**Films that contain copper: mean nearest-neighbour distance and work function**

Here are 10 films that contain copper with their mean nearest-neighbour distance and work function. The values come from PBE calculations run in VASP 6.6.1.

```
crystal             crystal structure                     film  mean nearest-neighbour distance (Å)  work function (eV)
Cu6Pt(100)                       C2/m                    4.3 Å                                2.509               4.655
CuAuSnBi(11-20)                  P3m1                    6.7 Å                                2.706               4.433
Al6Co2CuIr3(10-10)              P-3m1                    3.6 Å                                2.425               4.380
Al4NiCu(100)                        –  13 Å, Ni at the surface                                2.554               4.285
InNiCu(11-20)                    P3m1                    4.2 Å                                2.574               3.978
Gd2YCu3(110)                        –   7 Å, Gd at the surface                                2.933               3.095
Ni2Cu3(001)                      C2/m                    4.0 Å                                2.439               4.589
Al2Cu(110)                          –   8 Å, Al at the surface                                2.517               4.622
NiCu2(010)                       Immm                    5.4 Å                                2.508               4.763
CuS2(001)                        Pa-3                    8.7 Å                                2.165               5.181
```

CuS2(001) has the largest work function in the table at 5.181 eV, and Gd2YCu3(110) the smallest at 3.095 eV. Mean nearest-neighbour distance and work function tend to move in opposite directions here. The crystals with a larger mean nearest-neighbour distance mostly show a smaller work function. Cu6Pt(100) and Al6Co2CuIr3(10-10) go against this. Cu6Pt(100) has the larger mean nearest-neighbour distance of the two (2.509 Å against 2.425 Å), yet its work function is larger: 4.655 eV against 4.380 eV.